Densities of states near the Fermi level for crystals that contain silicon

Set: 12 crystals that contain silicon. Quantities: densities of states near the Fermi level. Source: r2SCAN-L calculations in VASP. The input structures had been relaxed with r2SCAN first. Mean atomic mass comes from the formula, not from the calculations.

| crystal | structure | DOS within 0.2 eV of the Fermi level (states/eV per atom) | mean atomic mass (u) |
|---|---|---|---|
| NiPd2RuSi4 | Pm | 0.24 | 60.6 |
| TaVSi2As2 | P4mm | 0.26 | 73.0 |
| TiTaSi3Ge | C2 | 0.27 | 64.3 |
| TiNbSi3Ge | C2 | 0.27 | 49.6 |
| HfTiSi3Ge | C2 | 0.34 | 63.9 |
| ZrTiSi3Ge | C2 | 0.35 | 49.3 |
| Hf2Si | I4/mcm | 0.37 | 128.4 |
| MoSiC2 | R3m | 0.39 | 37.0 |
| Si7C | C2/m | 0.39 | 26.1 |
| WSiC2 | R3m | 0.40 | 59.0 |
| NbSiC2 | R3m | 0.47 | 36.3 |
| VSiC2 | R3m | 0.53 | 25.8 |

The density of states near the Fermi level spans from 0.24 states/eV per atom for NiPd2RuSi4 to 0.53 states/eV per atom for VSiC2. In most cases, where the density of states near the Fermi level is higher, the mean atomic mass is lower. Compare Hf2Si and NiPd2RuSi4. Hf2Si has the higher density of states near the Fermi level, 0.37 states/eV per atom against 0.24 states/eV per atom. Its mean atomic mass, 128.4 u, is still higher than the 60.6 u of NiPd2RuSi4. WSiC2 and ZrTiSi3Ge are another exception. WSiC2 has the higher density of states near the Fermi level, 0.40 states/eV per atom against 0.35 states/eV per atom. Yet its mean atomic mass is higher, 59.0 u against 49.3 u. Mean density of states near the Fermi level: 0.44 states/eV per atom for the 5 crystals that contain carbon, 0.30 states/eV per atom for the others.